**Results for crystals of three elements: volume per atom and minimum direct gap**

For 16 crystals of three elements, the following table gives the volume per atom and minimum direct gap as calculated with revPBE+D3(BJ) in CP2K 2026.2. The column for mean atomic mass comes from the formula alone and not from the calculations.

```
crystal          structure  volume per atom (Å³)  mean atomic mass (u)  minimum direct gap (eV)
SnPbAs2                R3m                  33.3                118.94                    0.422
In2Ge2O7              C2/m                  13.3                 44.26                    1.833
In2Ge2O7             Fd-3m                  10.8                 44.26                    1.259
Ge2CO2               I-4m2                  12.0                 37.85                    1.492
KPbBr3    cubic perovskite                  41.2                 97.20                    1.507
AlB3N4                Imm2                   9.3                 14.43                    2.785
Ag2BrCl               R-3m                  22.2                 82.77                    0.758
AlCuTe2              I-42d                  26.6                 86.43                    1.409
InCuTe2              I-42d                  29.9                108.39                    0.171
GaInP2               P-4m2                  22.5                 61.62                    1.052
GaInSe2              P-6m2                  26.5                 85.62                    0.541
Ga3AlAs4              Amm2                  22.6                 66.98                    0.833
Mg2As2O7              C2/m                  12.2                 28.22                    3.061
K5CuSe3              P-62m                  33.6                 55.11                    0.900
NaBiSe2               R-3m                  25.7                 97.48                    1.265
SnSiO4                  P2                  14.2                 35.13                    2.659
```

The volume per atom is largest for KPbBr3, at 41.2 Å³, and smallest for AlB3N4, at 9.3 Å³. On the whole, the volume per atom rises with the mean atomic mass, with some exceptions. NaBiSe2 and K5CuSe3 go against this tendency: NaBiSe2 has the higher mean atomic mass (97.48 u against 55.11 u), yet its volume per atom is smaller (25.7 Å³ against 33.6 Å³). With 97.20 u and 97.48 u, the mean atomic mass of KPbBr3 and NaBiSe2 is almost equal, while the volume per atom is 41.2 Å³ for KPbBr3 and 25.7 Å³ for NaBiSe2.